8 crystals of space group P4mm were calculated with PBE in CP2K. The table gives their density of states near the Fermi level, net spin moment per atom and Fermi velocity. Structures were relaxed beforehand with PBEsol.

| crystal | DOS within 0.2 eV of the Fermi level (states/eV per atom) | net moment per atom (μB) | mean Fermi velocity (×10⁵ m/s) |
|---|---|---|---|
| NiIrRuGe | 1.45 | 0.00 | 2.48 |
| CrInCuRu | 1.37 | 0.00 | 2.24 |
| CrInCoCu | 1.44 | 0.00 | 1.80 |
| CrInFeCu | 1.74 | 0.00 | 1.66 |
| PtRuSiGe | 0.56 | 0.11 | 3.32 |
| InFeCuMo | 0.69 | 0.57 | 3.21 |
| MgFeCuMo | 0.65 | 0.62 | 3.42 |
| MnFeNiPt | 0.65 | 1.88 | 4.01 |

The net spin moment per atom and the Fermi velocity tend to increase together across the table. InFeCuMo and PtRuSiGe go against this: InFeCuMo has the larger net spin moment per atom (0.57 μB against 0.11 μB), yet its Fermi velocity is lower, 3.21 ×10⁵ m/s against 3.32 ×10⁵ m/s.